Here are 14 point defects in crystals that contain aluminium. The columns show change in volume per atom and distance to the site's neighbours. These are calculated values. The method is SevenNet-0, and the program is SevenNet.

```
crystal      crystal structure                      defect  change in volume (%)  mean distance to neighbours (Å)
AlInCdO4                  Imma  Cu-doped, cell of 28 atoms                −1.358                           2.1752
Ti3Al2W3C4               P-3m1                    16.7% Fe                −1.018                           2.9272
AlAs                  wurtzite   S-doped, cell of 36 atoms                −0.892                           2.4085
Al2WMo5                  P-4m2  Mn-doped, cell of 32 atoms                −0.553                           2.8780
Mg2NbAlO6                   R3  Cu-doped, cell of 40 atoms                 0.006                           2.1371
AlMoB                     Cmcm                       10% W                 0.041                           2.3617
Al3AsP2                     Cm  Ge-doped, cell of 24 atoms                 0.109                           2.4511
YAlIn2O6                    R3                    14.3% Ce                 0.246                           2.3133
Ti4AlSi3                    Pm                    8.33% Ga                 0.586                           2.6235
Mn3AlN                   Pm-3m                     12.5% C                 0.592                           1.9269
InAlN2                    P3m1                     5.56% C                 0.715                           2.1137
Al4Ga2As3P3                 Pm  Te-doped, cell of 24 atoms                 1.617                           2.6728
Al3Ga2                    C2/m  In-doped, cell of 30 atoms                 1.960                           3.0171
Al2GaN3                  P-3m1   S-doped, cell of 48 atoms                 2.598                           2.2686
```

The top value of the distance to the site's neighbours belongs to In-doped Al3Ga2: 3.0171 Å. The bottom value belongs to Mn3AlN with 12.5% C: 1.9269 Å. Sort the crystals by change in volume per atom. The distance to the site's neighbours then shows no clear order. Group the crystals by whether they contain nitrogen. The 3 that do average 2.1031 Å in distance to the site's neighbours. The others average 2.5423 Å. Compare Ti4AlSi3 with 8.33% Ga with Mn3AlN with 12.5% C. The change in volume per atom is almost equal, 0.586 % against 0.592 %. The distance to the site's neighbours is not: 2.6235 Å against 1.9269 Å.